This entry records the transverse speed of sound, minimum optical phonon frequency and bulk modulus of 9 crystals that contain aluminium. The values came from PET-OMAD-S calculations run in UPET 0.3.1.

| crystal | transverse speed of sound (km/s) | min. optical phonon at Γ (cm⁻¹) | bulk modulus (GPa) |
|---|---|---|---|
| AlIn4Sb5 (Imm2) | 1.963 | 34.64 | 41 |
| AlIn6As2P5 (I4mm) | 2.201 | 23.61 | 65 |
| TaAl3 (P4/mmm) | 2.305 | 76.23 | 107 |
| Hf3Nb2Al3 (P6_3/mcm) | 2.376 | 40.62 | 119 |
| AlB2SbP2 (P3m1) | 3.978 | 93.55 | 105 |
| AlInBi2 (R-3m) | 1.379 | 49.69 | 47 |
| LiAlW2O8 (P2) | 2.990 | 101.73 | 142 |
| Nb3Al5 (Pmmm) | 3.869 | 140.96 | 129 |
| AlBiO3 (R3c) | 2.958 | 79.22 | 137 |

The minimum optical phonon frequency was highest for Nb3Al5 (140.96 cm⁻¹) and lowest for AlIn6As2P5 (23.61 cm⁻¹). In most cases, a crystal with a higher transverse speed of sound also showed a higher minimum optical phonon frequency.

One case ran the other way: AlIn6As2P5, with the higher transverse speed of sound (2.201 km/s against 1.379 km/s for AlInBi2), had a minimum optical phonon frequency of 23.61 cm⁻¹, lower than the 49.69 cm⁻¹ of AlInBi2. Averaged over the 3 crystals that contain indium, the minimum optical phonon frequency was 35.98 cm⁻¹, against 88.72 cm⁻¹ for the rest.